Maximum atomic spin moments for a set of crystals that contain iron

Here we list maximum atomic spin moments for 11 crystals that contain iron. The calculations used vdW-DF-cx and were run in SIESTA 5.4.2. The structures used here come from an earlier relaxation with PBEsol. The mean atomic mass is not a calculated result. It follows from the formula.

| crystal | structure | max. spin moment of an atom (μB) | mean atomic mass (u) |
|---|---|---|---|
| FeP | Pnma | 0.593 | 43.41 |
| FeMoB | P-62m | 1.097 | 54.20 |
| Fe7NiB4 | Cmm2 | 1.828 | 41.07 |
| CaFePbBiO6 | F-43m | 2.387 | 60.81 |
| Fe6CuPt | P4/mmm | 2.492 | 74.21 |
| Fe2NiRu2 | I4mm | 2.552 | 74.50 |
| Fe2Co6NiSi3 | I4/mmm | 2.753 | 50.69 |
| CrFePdPt | Pmm2 | 2.874 | 102.34 |
| Fe2Ni3PdPt2 | Pmm2 | 3.022 | 98.04 |
| FeCo2Pd5 | Pm | 3.057 | 88.23 |
| CrFeBi2O6 | R3 | 3.820 | 62.18 |

Sorting by maximum atomic spin moment roughly sorts by mean atomic mass too. Crystals with a larger maximum atomic spin moment mostly have a higher mean atomic mass. The trend does not hold for CrFeBi2O6 and CrFePdPt. Maximum atomic spin moment: 3.820 μB for CrFeBi2O6, 2.874 μB for CrFePdPt. Mean atomic mass: 62.18 u for CrFeBi2O6, 102.34 u for CrFePdPt. So CrFeBi2O6 has the larger maximum atomic spin moment, but its mean atomic mass is lower. CrFeBi2O6 has the largest maximum atomic spin moment in the table, 3.820 μB. FeP has the smallest maximum atomic spin moment, 0.593 μB.